# Crystals that contain antimony: band gaps

For 11 crystals that contain antimony, the band gaps were calculated with LDA in GPAW and are given below. Before these calculations, all structures were relaxed with r2SCAN+D3(BJ). No calculation is involved in the mean atomic mass. It is fixed by the formula. Band gaps calculated with LDA are usually smaller than measured ones.

```
crystal      structure  mean atomic mass (u)  band gap (eV)
SbAsI6              R3                 119.8          1.898
Sb2TeS2         I4_1md                  87.0          1.287
BiSb3S6             Cm                  76.7          0.868
Sb6Te4Se4S          Cm                 105.9          0.261
Sb4TeSe5            Cm                 100.9          0.244
Bi2Sb2Se3S3         Cm                  99.5          0.188
NbGe2Sb           P3m1                  90.0          0.000
Sb4Te5Se          C2/m                 120.4          0.000
Sb2AsTeSe         C2/m                 105.0          0.000
VGe2Sb            P3m1                  79.5          0.000
TaGe2Sb           P3m1                 112.0          0.000
```

- There is no clear relation between mean atomic mass and band gap in this table.
- Crystals that contain germanium, 3 in total, average 0.000 eV in band gap. The remaining crystals average 0.593 eV.
- For SbAsI6 and Sb4Te5Se the mean atomic mass nearly matches (119.8 u, 120.4 u), while the band gap clearly does not (1.898 eV, 0.000 eV).